Band gap, electron affinity and ionisation energy for a set of films with (110) faces

Below are calculated values of band gap, electron affinity and ionisation energy for 6 films with (110) faces. The calculations used LDA in SIESTA. The geometries used here come from an earlier relaxation with r2SCAN.

| crystal | crystal structure | film | band gap (eV) | electron affinity (eV) | ionisation energy (eV) |
|---|---|---|---|---|---|
| CaBrCl(110) | P2/m | 10.6 Å | 4.4 | 2.473 | 6.84 |
| Mg2SeS(110) | P4/mmm | 5.3 Å | 2.7 | 3.082 | 5.80 |
| GaN(110) | zinc blende | 11.1 Å | 1.6 | 4.323 | 5.94 |
| Cs2TlMoF6(110) | Fm-3m | 10.1 Å | 0.5 | 2.538 | 3.02 |
| Ge3C2(110) | Imm2 | 11.4 Å | 0.2 | 4.575 | 4.78 |
| IrO2(110) | I4_1/amd | 5.5 Å | 0.2 | 5.654 | 5.81 |

The electron affinity ranges from 2.473 eV for CaBrCl(110) to 5.654 eV for IrO2(110). In this table, the band gap tends to be smaller where the electron affinity is larger. Mg2SeS(110) has a larger electron affinity than Cs2TlMoF6(110), at 3.082 eV against 2.538 eV. Yet its band gap is larger, at 2.7 eV against 0.5 eV.